### Computed volume per atom, minimum direct gap, effective electron mass and lattice parameter c for a set of crystals of space group P2 that contain oxygen

The table contains 8 crystals of space group P2 that contain oxygen. For each crystal it shows the volume per atom, minimum direct gap, effective electron mass and lattice parameter c, calculated with PBE in SIESTA.

| crystal | volume per atom (Å³) | minimum direct gap (eV) | electron mass (mₑ) | c (Å) |
|---|---|---|---|---|
| HfSi2SnO8 | 11.48 | 2.9 | 0.461 | 5.330 |
| GeSn3O8 | 11.93 | 0.5 | 0.132 | 5.230 |
| ZnCdW2O8 | 12.34 | 2.9 | 1.636 | 5.051 |
| ZrHf2SiO8 | 12.94 | 3.6 | 0.904 | 5.794 |
| LaYTa2O8 | 13.36 | 4.1 | 1.758 | 5.432 |
| SiGeSnO6 | 17.70 | 2.5 | 0.532 | 5.516 |
| HfSiGeO6 | 18.45 | 4.3 | 0.718 | 5.655 |
| ZrSiGeO6 | 18.69 | 4.4 | 0.913 | 5.693 |

- The lattice parameter c is largest for ZrHf2SiO8, at 5.794 Å, and smallest for ZnCdW2O8, at 5.051 Å.
- The table shows a tendency for the volume per atom to increase with the lattice parameter c. Some crystals do not fit this tendency.
- HfSi2SnO8 and ZnCdW2O8 do not follow this tendency. HfSi2SnO8 has the larger lattice parameter c (5.330 Å against 5.051 Å), but its volume per atom is smaller (11.48 Å³ against 12.34 Å³).
- Split the table in two groups. The 5 crystals that contain silicon have a mean lattice parameter c of 5.598 Å, and all others have a mean of 5.238 Å.